### Results for films that contain sulfur: mean nearest-neighbour distance, work function and maximum atomic spin moment

The following table holds calculated values of the mean nearest-neighbour distance, work function and maximum atomic spin moment for 10 films that contain sulfur. The calculations were done with PBEsol in the unnamed code.

\begin{tabular}{lrrrrr}
\hline
crystal & crystal structure & film & mean nearest-neighbour distance (Å) & work function (eV) & max. spin moment of an atom (μB) \\
\hline
CsCrS2(11-20) & R-3m & 5.5 Å & 2.545 & 2.7 & 2.77 \\
Mn2ZnS3(001) & Immm & 16.0 Å & 2.417 & 4.2 & 3.91 \\
NaCrS2(11-20) & R-3m & 3.5 Å & 2.388 & 3.9 & 2.51 \\
MnFeSeS(11-20) & R3m & 3.5 Å & 2.251 & 4.8 & 3.17 \\
Ba3IrSO5(010) & – & 12 Å, S at the surface & 2.151 & 3.9 & 1.09 \\
Sr2FeCuSO3(100) & P4/nmm & 7.7 Å & 2.128 & 3.6 & 3.45 \\
Ca3V3S2O7(100) & – & 8 Å, S at the surface & 1.979 & 4.8 & 1.10 \\
Hf2V2SO7(010) & – & 13 Å, S at the surface & 1.979 & 5.4 & 0.99 \\
Ti3SO5(110) & – & 10 Å, S at the surface & 1.964 & 5.9 & 0.19 \\
Ti2Ru2SO7(010) & – & 13 Å, S at the surface & 1.927 & 5.2 & 0.33 \\
\hline
\end{tabular}

The maximum atomic spin moment is largest for Mn2ZnS3(001) (3.91 μB) and smallest for Ti3SO5(110) (0.19 μB). The maximum atomic spin moment and the mean nearest-neighbour distance broadly rise together: the crystals with a larger maximum atomic spin moment mostly have a larger mean nearest-neighbour distance. Against this tendency, Sr2FeCuSO3(100) has a larger maximum atomic spin moment than NaCrS2(11-20) (3.45 μB against 2.51 μB) and still a smaller mean nearest-neighbour distance (2.128 Å against 2.388 Å). The 6 crystals that contain oxygen have a mean maximum atomic spin moment of 1.19 μB, and the others one of 3.09 μB.